# Crystals of space group P-1 that contain oxygen: band gap and maximum atomic spin moment

Listed are 8 crystals of space group P-1 that contain oxygen and their band gap and maximum atomic spin moment. The calculations used PBE and were carried out in VASP.

| crystal | band gap (eV) | max. spin moment of an atom (μB) |
|---|---|---|
| La2MnSiO6 | 1.535 | 4.4 |
| LiMn2CuO4 | 0.280 | 3.7 |
| MnCuO2 | 0.804 | 3.6 |
| TaNb2VO8 | 0.000 | 2.1 |
| V2PbP4O14 | 0.160 | 1.9 |
| TaNbV2O8 | 0.000 | 1.7 |
| HfTiTaNbO8 | 0.000 | 0.7 |
| Hf2TiNbO8 | 0.000 | 0.5 |

Splitting the table helps here. The 3 crystals that contain manganese have a mean band gap of 0.873 eV, the others one of 0.032 eV. As a rule here, the band gap is larger in crystals whose maximum atomic spin moment is larger. LiMn2CuO4 and MnCuO2 go against this. Although LiMn2CuO4 has the larger maximum atomic spin moment of the two (3.7 μB and 3.6 μB), its band gap of 0.280 eV is smaller than the 0.804 eV of MnCuO2.